### Crystals of space group P-1: volume per atom, formation energy and lattice parameter b

Let's look at 12 crystals of space group P-1. We use the unnamed code with r2SCAN+D3(BJ)-ATM to calculate their volume per atom, formation energy and lattice parameter b, and the table sums them up.

```
crystal     volume per atom (Å³)  formation energy (eV/atom)   b (Å)
NbAlO4                    11.923                      −2.993  7.4562
NbAsO4                    13.543                      −2.203  7.5571
SbI3F8                    21.893                      −1.788  6.3595
H16C11O2                   8.084                      −0.198  6.2330
H5SeC9ClO                 11.442                      −0.132  8.8467
H16Se2C11                  9.458                      −0.078  6.5169
Te2H16C11                 10.396                      −0.041  6.9796
H2C6S2I2O                 17.051                       0.021  7.5503
HC4NCl                    12.676                       0.064  6.1026
HC4BrN                    13.648                       0.121  6.0440
HC4IN                     15.245                       0.175  6.5320
H2SeC6S2I2                17.880                       0.213  8.4084
```

- Of all these crystals, HC4BrN shows the smallest lattice parameter b at 6.0440 Å, while H5SeC9ClO reaches 8.8467 Å, the largest lattice parameter b here.
- Volume per atom goes up and down with no clear relation to lattice parameter b in these crystals.
- Compare H16Se2C11 and HC4IN. Their lattice parameter b is nearly equal (6.5169 Å and 6.5320 Å), while their volume per atom is clearly apart (9.458 Å³ and 15.245 Å³).